**Results for minimum direct gap, effective electron mass and mean nearest-neighbour distance of crystals of space group C2/m**

For 6 crystals of space group C2/m, the minimum direct gap, effective electron mass and mean nearest-neighbour distance were calculated with r2SCAN in VASP 6.6.1, and the results are collected in the following table. Unlike the other quantities, the mean atomic mass follows from the formula and is not a calculated result.

| crystal | minimum direct gap (eV) | electron mass (mₑ) | mean nearest-neighbour distance (Å) | mean atomic mass (u) |
|---|---|---|---|---|
| YAl3O6 | 5.38 | 0.41 | 1.830 | 27 |
| GaSbO4 | 2.24 | 0.25 | 1.903 | 43 |
| YCO | 3.52 | 0.80 | 1.912 | 39 |
| Nb8Ag2O21 | 2.03 | 1.66 | 1.969 | 42 |
| Na2TaO3 | 1.20 | 2.15 | 2.103 | 46 |
| Rb12IBr10Cl | 4.51 | 0.33 | 3.533 | 83 |

The largest mean nearest-neighbour distance in the table is found for Rb12IBr10Cl (3.533 Å), and the smallest mean nearest-neighbour distance for YAl3O6 (1.830 Å). The mean atomic mass and the mean nearest-neighbour distance are broadly related in the same sense, a higher mean atomic mass usually going with a larger mean nearest-neighbour distance. The tendency does not hold for GaSbO4 and YCO. Here GaSbO4 has the higher mean atomic mass (43 u, against 39 u for YCO), but its mean nearest-neighbour distance, 1.903 Å, is smaller than the 1.912 Å found for YCO.